### Mean nearest-neighbour distance and density across crystals that contain molybdenum

Below are calculated values of the mean nearest-neighbour distance and density for 6 crystals that contain molybdenum. The method throughout was vdW-DF-cx, run in Quantum ESPRESSO.

```
crystal,structure,mean nearest-neighbour distance (Å),density (g/cm³)
WMoN2,P3m1,1.984,11.025
TiMo3N4,Pm-3m,2.141,8.291
MoB2,P6/mmm,1.960,7.510
MoP,WC type,2.446,7.395
MoS2,P6_3/mmc,2.400,5.046
TiMo3S8,P-6m2,2.404,4.610
```

For mean nearest-neighbour distance, the extremes are MoP at 2.446 Å and MoB2 at 1.960 Å, the former being the largest and the latter the smallest in the set. By and large, the density falls as the mean nearest-neighbour distance rises. Crystals whose mean nearest-neighbour distance is larger tend to have a density that is lower. It does not hold for WMoN2 against MoB2: mean nearest-neighbour distance 1.984 Å against 1.960 Å, but density 11.025 g/cm³ against 7.510 g/cm³, so the density of WMoN2 is higher.